Substitution energy, change in volume per atom and distance to the site's neighbours for a set of point defects in crystals that contain selenium

I ran LDA calculations in VASP for 10 point defects in crystals that contain selenium, and the table below gives the substitution energy, change in volume per atom and distance to the site's neighbours that came out of them.

```
crystal     crystal structure                                                               defect  substitution energy (eV)  change in volume (%)  mean distance to neighbours (Å)
InMo3Se3               P6_3/m                                           Bi-doped, cell of 28 atoms                       1.5                -2.145                             3.30
PdTeSe                   P3m1                                            S-doped, cell of 27 atoms                       0.0                -0.672                             2.46
LaSe                rock salt                                            P-doped, cell of 32 atoms                       0.6                -0.067                             2.92
LaY3Se4                 Pm-3m                                           Sr-doped, cell of 32 atoms                       0.0                 0.081                             2.86
Mg3SeS2                  C2/m  As-doped, +2% biaxial strain in the (11-20) plane, cell of 24 atoms                       3.2                 0.143                             2.66
Ge2SnTe2Se               P3m1                                           In-doped, cell of 24 atoms                      -0.2                 0.248                             3.03
Sn2TeSe                  R-3m                                           Bi-doped, cell of 28 atoms                       0.7                 0.336                             3.06
Sn2SeS3                  P3m1                                           Sb-doped, cell of 24 atoms                       1.4                 0.888                             2.92
MgZnCd4Se6                 Pm                                           Sb-doped, cell of 24 atoms                       2.1                 1.461                             2.70
Hg3Te2Se                 P3m1                                            I-doped, cell of 24 atoms                      -0.2                 3.305                             3.06
```

I looked for a link between the substitution energy and the distance to the site's neighbours, but within this table there is none that stands out. The 4 crystals that contain tellurium have a mean substitution energy of 0.1 eV, while the others average 1.5 eV.

Each defect is neutral, and its energy is for atoms exchanged with the pure elements.